For 6 crystals of two elements, the density, minimum direct gap and shear modulus were calculated at the optB88-vdW level in VASP 6.6.1. The results are tabulated below.

```
crystal,density (g/cm³),minimum direct gap (eV),shear modulus (GPa)
TlI (rock salt),6.386,2.04,6.59
CdI2 (R-3m),5.525,2.00,9.01
CdBr2 (R-3m),5.125,2.69,9.84
InP (wurtzite),4.591,0.37,29.90
GaN (P-6m2),5.033,1.57,42.52
BN (P-6m2),2.317,4.47,96.62
```

In most cases, the crystals with the higher density showed the lower shear modulus. Against the tendency, GaN shows a higher density than InP (5.033 g/cm³ vs. 4.591 g/cm³), while its shear modulus is higher (42.52 GPa vs. 29.90 GPa). Of all entries, BN had the highest shear modulus (96.62 GPa) and TlI the lowest (6.59 GPa).